# Crystals that contain selenium: elastic constant C33, transverse speed of sound, density and longitudinal speed of sound

For 19 crystals that contain selenium, the table gives the elastic constant C33, transverse speed of sound, density and longitudinal speed of sound as calculated with MACE-MPA-0 in MACE.

```
crystal,structure,C33 (GPa),transverse speed of sound (km/s),density (g/cm³),longitudinal speed of sound (km/s)
ZnSe3C,R-3c,46.58,1.521,4.829,3.34
Zn6Te5Se,P31m,92.71,2.001,5.338,3.77
GaAgSe2,I-42d,52.48,1.710,5.389,3.53
Cd4As2Se,P-6m2,75.07,1.466,5.179,3.21
HfSn3Se4S4,R-3m,64.12,1.921,5.206,3.30
Cd2Hg2SeS3,P3m1,79.56,1.496,6.013,3.26
Y4P2Se3,P-6m2,102.00,1.877,4.410,4.15
Zn2SeS,P-4m2,82.41,2.493,4.575,4.68
Tl2CdSe2O6,R-3m,64.22,1.429,6.531,3.19
ZnSe,wurtzite,111.48,2.269,5.034,4.31
CdPbTeSe,R3m,53.15,1.416,7.432,2.78
MgHgSe2,P3m1,71.02,1.656,5.467,3.38
Ga2AgAsSe2,I-4m2,77.78,1.832,5.261,3.77
Y2Te2Se,P-6m2,113.33,1.851,4.644,3.66
Ge4TeSe3,R3m,35.98,1.654,5.428,3.16
Cd5Te4Se,I-4m2,43.95,1.488,5.400,3.04
Ca8MgCdSe10,P3m1,85.25,2.011,3.299,4.20
Mg2HgSeS2,P3m1,78.14,1.852,4.215,4.04
MgPbSe2,R-3m,87.26,2.052,6.348,3.71
```

In most cases, a crystal with a higher longitudinal speed of sound also has a higher elastic constant C33. The tendency does not hold for Zn2SeS and Y2Te2Se: Zn2SeS has the higher longitudinal speed of sound, 4.68 km/s against 3.66 km/s, but a lower elastic constant C33, 82.41 GPa against 113.33 GPa. Likewise, GaAgSe2 does not fit the pattern when set beside Cd4As2Se. Its longitudinal speed of sound is higher (3.53 km/s against 3.21 km/s), yet the elastic constant C33 of GaAgSe2 is lower than that of Cd4As2Se, 52.48 GPa against 75.07 GPa. Cd4As2Se and Ge4TeSe3 have nearly the same longitudinal speed of sound (3.21 km/s and 3.16 km/s), but clearly different values of elastic constant C33: 75.07 GPa and 35.98 GPa.